Crystals that contain gallium: mean nearest-neighbour distance and band gap

Below you will find 7 crystals that contain gallium. Their mean nearest-neighbour distance and band gap were computed with PBEsol in VASP.

| crystal | mean nearest-neighbour distance (Å) | band gap (eV) |
|---|---|---|
| Al5Ga3N8 (Cm) | 1.90 | 3.2 |
| Sc6Al3GaB2N12 (P31m) | 1.86 | 2.2 |
| AlGa2As3N6 (Cm) | 1.88 | 1.1 |
| GaAgTeSe (I2_12_12_1) | 2.54 | 0.2 |
| Sr2GaAsN4 (P4mm) | 2.05 | 0.0 |
| Al2Ga5SbAs6 (R3m) | 2.47 | 0.0 |
| Sc5GaP6 (P4/mmm) | 2.61 | 0.0 |

Crystals with a larger band gap tend to have a smaller mean nearest-neighbour distance, though not in every case. Not every pair follows this. For GaAgTeSe the band gap is 0.2 eV and the mean nearest-neighbour distance is 2.54 Å. For Sr2GaAsN4 they are 0.0 eV and 2.05 Å. So the larger band gap here comes with the larger mean nearest-neighbour distance. Averaged over the 4 crystals that contain aluminium, the band gap is 1.6 eV, compared with 0.1 eV for the rest. Some of these crystals exist only on paper, and calculations of this kind do not show whether they can be made.